### Density of states near the Fermi level, degree of spin polarisation near the Fermi level and maximum atomic spin moment across crystals that contain cobalt

Here are 9 crystals that contain cobalt with their density of states near the Fermi level, degree of spin polarisation near the Fermi level and maximum atomic spin moment. These values come from SCAN calculations run in VASP.

```
crystal	structure	DOS within 0.2 eV of the Fermi level (states/eV per atom)	degree of spin polarisation (%)	max. spin moment of an atom (μB)
Fe2CoNi4Pt	Pmmm	0.4	28.9	3.16
FeCo2Ni	C2/m	0.7	59.4	2.90
FeCoB	Fmmm	0.5	58.2	2.40
CoPt	R-3m	0.8	61.2	2.03
Co2Pd	CdI2 type	0.8	65.1	1.97
Co3Rh	P-6m2	0.8	58.4	1.96
Co2NiCu	I4/mmm	0.9	67.9	1.93
Co2AgSn	F-43m	1.0	74.7	1.85
V2CoNiSi2	R3m	0.7	90.6	0.91
```

- If you sort by density of states near the Fermi level, Co2AgSn comes out on top with 1.0 states/eV per atom and Fe2CoNi4Pt at the bottom with 0.4 states/eV per atom.
- As a rough rule, crystals with a higher density of states near the Fermi level here tend to have a smaller maximum atomic spin moment, though not in every case.
- For CoPt and V2CoNiSi2, the density of states near the Fermi level is 0.8 states/eV per atom and 0.7 states/eV per atom, and the maximum atomic spin moment is 2.03 μB and 0.91 μB. Here the crystal with the higher density of states near the Fermi level has the larger maximum atomic spin moment, against the tendency.
- Splitting the table helps here: 3 crystals contain iron, with a mean density of states near the Fermi level of 0.5 states/eV per atom, while the others average 0.8 states/eV per atom.